# A table of net spin moment per atom and formation energy for crystals of space group Fmmm

Below are the net spin moment per atom and formation energy of 20 crystals of space group Fmmm. They come from PBEsol calculations in the unnamed code.

```
crystal	net moment per atom (μB)	formation energy (eV/atom)
Al2Ni3Pt3	0.13	-0.614
Al2Co3Au3	0.32	-0.125
Nd2MnO4	0.00	-2.759
Mn2Fe3Ni7	1.45	-0.007
MnFe4Co6Ni4Pd	1.61	0.016
Fe2Co3Pd3	1.48	0.036
Al2Co3Pt3	0.60	-0.453
VMnB	0.13	-0.535
Al2Co3Ag3	0.32	0.074
HfTi3Mn4	0.34	-0.211
Nd2CoO4	0.00	-2.579
Al2Co3Cu3	0.28	-0.177
Mn3CuO4	1.26	-1.197
Cr2Pd3Pt3	0.64	-0.158
Fe2Co3Ni3	1.48	-0.039
Fe2Co3Pt3	1.48	-0.108
NbMnB	0.28	-0.262
FeNi	1.57	-0.016
Nd2PtO4	0.00	-2.105
Mn2Fe3Pd7	1.57	-0.043
```

For formation energy, Al2Co3Ag3 stands at the top with 0.074 eV/atom. Nd2MnO4 stands at the bottom with -2.759 eV/atom. A trend links the two properties. When the net spin moment per atom is larger, the formation energy is usually higher as well. Fe2Co3Pt3 and Al2Co3Ag3 go against this trend. The net spin moment per atom of Fe2Co3Pt3 is larger (1.48 μB against 0.32 μB). Yet its formation energy is lower: -0.108 eV/atom against 0.074 eV/atom. Likewise, Mn3CuO4 has a larger net spin moment per atom than Al2Co3Cu3 (1.26 μB vs. 0.28 μB) but a lower formation energy (-1.197 eV/atom vs. -0.177 eV/atom). Along Al2Co3Cu3 -0.177 eV/atom, Al2Co3Ag3 0.074 eV/atom, Al2Co3Au3 -0.125 eV/atom, the formation energy changes direction. The series differs in one element, which moves down its group. The mean formation energy is -2.481 eV/atom among the 3 crystals that contain neodymium and -0.225 eV/atom among the remaining ones.